Calculated work function and density of states near the Fermi level of films with (010) faces

Listed below are 12 films with (010) faces. For each, the work function and density of states near the Fermi level were calculated with optB88-vdW, using SIESTA 5.4.2. A prior relaxation with PBEsol provided the structures for these calculations.

| crystal | crystal structure | film | work function (eV) | DOS within 0.2 eV of the Fermi level (states/eV per atom) |
|---|---|---|---|---|
| PtIrSi2(010) | Pmc2_1 | 18.1 Å | 4.79 | 0.172 |
| NiCu2Pt(010) | C2/m | 7.9 Å | 4.77 | 0.886 |
| NiPtSiGe(010) | P2_1/m | 5.3 Å | 4.76 | 0.548 |
| NbWO4(010) | Cmmm | 10.6 Å | 4.75 | 0.456 |
| NiCu5(010) | Cmmm | 15.9 Å | 4.74 | 0.369 |
| TiPdSi2(010) | Pmc2_1 | 9.5 Å | 4.67 | 0.544 |
| CoPtSiGe(010) | Pmc2_1 | 18.1 Å | 4.61 | 0.331 |
| TaNbAsP(010) | Imm2 | 6.8 Å | 4.58 | 0.615 |
| MgSb2(010) | P2_1/m | 10.1 Å | 3.91 | 0.245 |
| Al3Ni(010) | Pnma | 11.0 Å | 3.82 | 0.342 |
| Ti3CrN4(010) | C2/m | 5.9 Å | 3.58 | 0.480 |
| Zr2HfTiN2(010) | Amm2 | 15.2 Å | 2.81 | 0.753 |

The largest work function in the table belongs to PtIrSi2(010), at 4.79 eV. The smallest belongs to Zr2HfTiN2(010), at 2.81 eV. The density of states near the Fermi level and the work function show no clear relation in this table. Split the table by whether the crystals contain titanium. The 3 that do have a mean work function of 3.69 eV. The others average 4.53 eV.